Surface energy and mean nearest-neighbour distance for films with (110) faces: calculated values

The table below gives the surface energy and mean nearest-neighbour distance of 11 films with (110) faces, as calculated with PET-MAD-S 1.6 in UPET.

```
crystal        crystal structure    film  surface energy (J/m²)  mean nearest-neighbour distance (Å)
GaSb(110)            zinc blende   8.6 Å                  0.565                               2.6421
AlRu(110)              CsCl type   8.5 Å                  2.434                               2.5572
NaCl(110)              rock salt   7.9 Å                  0.387                               2.7027
Ag2O3(110)                  Fdd2  12.1 Å                  1.573                               1.9899
TiNb2Mo3(110)             P4/mmm   9.0 Å                  2.559                               2.6867
In2Si2O7(110)               C2/m  15.7 Å                  1.020                               1.7170
YHg(110)               CsCl type   7.8 Å                  1.062                               3.2029
TiVSi4(110)                 F222   6.1 Å                  2.672                               2.4505
HfTiN2(110)               P4/mmm  10.9 Å                  1.349                               2.1427
LuInCu2(110)             Heusler   7.0 Å                  1.412                               2.7624
MoC(110)             zinc blende   4.9 Å                  1.629                               1.9715
```

Within this table, the mean nearest-neighbour distance gives no clear indication of the surface energy. The 3 crystals that contain titanium have a mean surface energy of 2.193 J/m², and the others one of 1.260 J/m².